**Results for crystals of three elements: bulk modulus, formation energy and Young's modulus**

The table below lists bulk modulus, formation energy and Young's modulus for 11 crystals of three elements, all calculated with PET-OMat-S in UPET.

\begin{tabular}{lrrrr}
\hline
crystal & structure & bulk modulus (GPa) & formation energy (eV/atom) & Young's modulus (GPa) \\
\hline
TiCrN & Cmmm & 205.36 & -0.899 & 236.88 \\
HfTiSi4 & Amm2 & 127.53 & -0.549 & 215.69 \\
MnCoNi2 & Pmmm & 156.98 & -0.019 & 184.42 \\
Fe3Ni4Hg & Pmmm & 116.89 & 0.087 & 168.53 \\
Ti3WSi4 & Pmm2 & 154.67 & -0.394 & 161.97 \\
CoPdGe2 & P2\_1/c & 138.09 & -0.333 & 153.34 \\
LaFe3Si2 & P6/mmm & 117.75 & -0.428 & 148.59 \\
HfZnCd & Imma & 99.28 & -0.012 & 128.00 \\
Zn4Cr3Cu & Im-3m & 93.28 & 0.224 & 119.02 \\
Zn5HgTe6 & Pm & 40.69 & -0.414 & 48.60 \\
MgNiSe2 & Cm & 47.78 & -0.595 & 34.90 \\
\hline
\end{tabular}

The Young's modulus is highest for TiCrN, at 236.88 GPa, and lowest for MgNiSe2, at 34.90 GPa. In most cases a higher Young's modulus goes along with a higher bulk modulus. HfTiSi4 goes against this: its Young's modulus is higher than that of Ti3WSi4 (215.69 GPa against 161.97 GPa), yet its bulk modulus is lower (127.53 GPa against 154.67 GPa). Crystals that contain titanium (3 of them) average 204.85 GPa in Young's modulus, compared with 123.17 GPa for the remainder.